### Table of degrees of spin polarisation near the Fermi level for crystals of three elements

Calculated here with PBE in SIESTA: degrees of spin polarisation near the Fermi level of 11 crystals of three elements, one row per crystal. Before these calculations, all crystal structures had been relaxed with PBEsol. The column for mean atomic mass is fixed by each formula and was not calculated.

| crystal | structure | degree of spin polarisation (%) | mean atomic mass (u) |
|---|---|---|---|
| MnGaCo2 | Heusler | 72.28 | 60.6 |
| YVO3 | Imma | 99.98 | 37.6 |
| Co4NiRh | P3m1 | 50.87 | 66.2 |
| Mn3CuO4 | R-3m | 56.78 | 36.5 |
| TiNi2W | P4/mmm | 0.90 | 87.3 |
| CoNiB | Ima2 | 38.70 | 42.8 |
| BaCr2As2 | I4/mmm | 23.10 | 78.2 |
| Co2NiCu3 | P-3m1 | 70.51 | 61.2 |
| MnFeNi6 | Fm-3m | 38.34 | 57.9 |
| MnNi2Sb | Heusler | 11.76 | 73.5 |
| Ni4Pd3Si | Pm | 42.11 | 72.8 |

Of all entries, YVO3 comes out with the highest degree of spin polarisation near the Fermi level (99.98 %) and TiNi2W with the lowest degree of spin polarisation near the Fermi level (0.90 %). On the whole, mean atomic mass and degree of spin polarisation near the Fermi level move in opposite directions. Where the mean atomic mass is higher, the degree of spin polarisation near the Fermi level is mostly lower. Compared with MnFeNi6, Co4NiRh has a higher mean atomic mass, 66.2 u against 57.9 u, and nevertheless a higher degree of spin polarisation near the Fermi level, 50.87 % against 38.34 %.